Calculations with rev-vdW-DF2 in VASP gave the effective hole mass, minimum direct gap, mean nearest-neighbour distance and effective electron mass shown here. The table contains 10 crystals of space group R3m that contain sulfur.

```
crystal,hole mass (mₑ),minimum direct gap (eV),mean nearest-neighbour distance (Å),electron mass (mₑ)
SrSnS3,1.25,0.573,2.762,0.3
InBi3S6,0.71,0.745,2.738,0.2
GaIn3Se2S2,0.25,0.329,2.566,0.1
MgPbS2,0.75,1.667,2.549,0.5
Ga2TeS,0.35,0.592,2.488,0.2
GaInS2,0.28,0.818,2.451,0.2
WMoSeS3,0.79,1.100,2.437,0.7
Mo4TeS7,0.93,1.443,2.436,0.7
MoS2,0.74,1.732,2.409,0.6
Al2SeS,0.50,2.283,2.395,0.5
```

Among these crystals, the minimum direct gap is largest for Al2SeS (2.283 eV). It is smallest for GaIn3Se2S2 (0.329 eV). The mean nearest-neighbour distance and the minimum direct gap tend to move in opposite directions. Where the mean nearest-neighbour distance is larger, the minimum direct gap is mostly smaller.

Against the trend, the minimum direct gap of MgPbS2 is larger than that of GaInS2, at 1.667 eV against 0.818 eV. This holds although the mean nearest-neighbour distance of MgPbS2 is larger, at 2.549 Å against 2.451 Å. Split the table by whether the crystals contain gallium. The 3 that do have a mean minimum direct gap of 0.580 eV. The others average 1.363 eV.